The following table gives calculated values for the density and mean nearest-neighbour distance of 9 crystals that contain oxygen. The calculations were carried out in UPET 0.3.1 with PET-OMAD-S. Unlike the other columns, the mean atomic mass does not come from the calculations but from the formula of each crystal.

<table>
<tr><th>crystal</th><th>density (g/cm³)</th><th>mean nearest-neighbour distance (Å)</th><th>mean atomic mass (u)</th></tr>
<tr><td>Sr3VPO8 (R3m)</td><td>4.56</td><td>1.8200</td><td>36</td></tr>
<tr><td>V2ZnO6 (C2/m)</td><td>4.46</td><td>1.7392</td><td>29</td></tr>
<tr><td>Sr3V2O8 (R-3m)</td><td>4.56</td><td>1.8784</td><td>38</td></tr>
<tr><td>ScCuW2O8 (C2/c)</td><td>7.43</td><td>1.8928</td><td>50</td></tr>
<tr><td>MgCO3 (Pnma)</td><td>2.91</td><td>1.4461</td><td>17</td></tr>
<tr><td>GeO2 (Cc)</td><td>3.55</td><td>1.7470</td><td>35</td></tr>
<tr><td>KLaSn2O6 (P4/mmm)</td><td>6.29</td><td>2.1900</td><td>51</td></tr>
<tr><td>ZrTi3O8 (P2/m)</td><td>4.61</td><td>1.9684</td><td>30</td></tr>
<tr><td>Sr2ZrTiO6 (Fm-3m)</td><td>5.30</td><td>2.1343</td><td>41</td></tr>
</table>

Broadly speaking, the mean nearest-neighbour distance increases with the density in this set, so that a higher density generally means a larger mean nearest-neighbour distance. Not every crystal fits this picture. For ScCuW2O8 the density is 7.43 g/cm³, which is higher than the 5.30 g/cm³ of Sr2ZrTiO6, but for Sr2ZrTiO6 the mean nearest-neighbour distance is 2.1343 Å, and that of ScCuW2O8, 1.8928 Å, is smaller. Among these crystals, the density is highest for ScCuW2O8 and lowest for MgCO3, with values of 7.43 g/cm³ and 2.91 g/cm³ respectively.